For 21 films that contain arsenic, we calculated the mean nearest-neighbour distance, band gap and ionisation energy with r2SCAN in VASP, and the results are collected below.

```
crystal,crystal structure,film,mean nearest-neighbour distance (Å),band gap (eV),ionisation energy (eV)
LaAsTe(010),Pnma,8.3 Å,2.7989,0.9,4.305
InAs(11-20),wurtzite,4.3 Å,2.5867,2.1,5.543
MgSnAs2(110),I-42d,8.6 Å,2.5750,1.1,5.399
In2AsP(001),P2_13,11.1 Å,2.5391,0.8,5.159
AlGaSbAs(11-20),P3m1,6.3 Å,2.4847,0.7,5.293
Ga2In3As5(11-20),R3m,4.2 Å,2.4786,1.8,5.412
Al2SbAs(11-20),R3m,4.2 Å,2.4529,2.0,5.661
AlTlAsP(11-20),P3m1,8.2 Å,2.4393,1.2,5.344
GaAlAs2(11-20),R3m,6.1 Å,2.4376,0.6,5.464
AlGa2As3(010),Imm2,12.1 Å,2.4353,1.2,5.367
Ga2InAs2P(100),Imm2,6.1 Å,2.4127,0.7,5.367
Ga6As5P(010),Cm,6.0 Å,2.4082,0.6,5.344
Al2Ga3As5(100),I-4m2,4.0 Å,2.3880,2.0,5.652
AlGa3As3P(010),Cm,7.9 Å,2.3859,1.4,5.419
TiRhAs(110),half-Heusler,4.1 Å,2.3785,0.4,4.227
In3AsPN(11-20),P3m1,6.0 Å,2.3451,0.7,5.142
Al5AsP4(100),Imm2,5.8 Å,2.3435,0.7,5.706
Cu2AsCl(11-20),P3m1,5.0 Å,2.3070,0.2,4.938
ZnSiAsP(010),Cc,3.9 Å,2.2482,1.5,5.843
Al2BAsP2(100),I-4m2,7.3 Å,2.1813,0.4,5.135
GaInAsN(11-20),R3m,5.4 Å,2.1434,0.4,4.888
```

There is a general tendency here: where the band gap is larger, the ionisation energy is usually higher as well. Comparing LaAsTe(010) and GaAlAs2(11-20) shows an exception. The band gap is larger for LaAsTe(010) (0.9 eV) than for GaAlAs2(11-20) (0.6 eV). The ionisation energy, however, is lower for LaAsTe(010) (4.305 eV) than for GaAlAs2(11-20) (5.464 eV). In this set, Cu2AsCl(11-20) has the smallest band gap, at 0.2 eV, and InAs(11-20) the largest band gap, at 2.1 eV.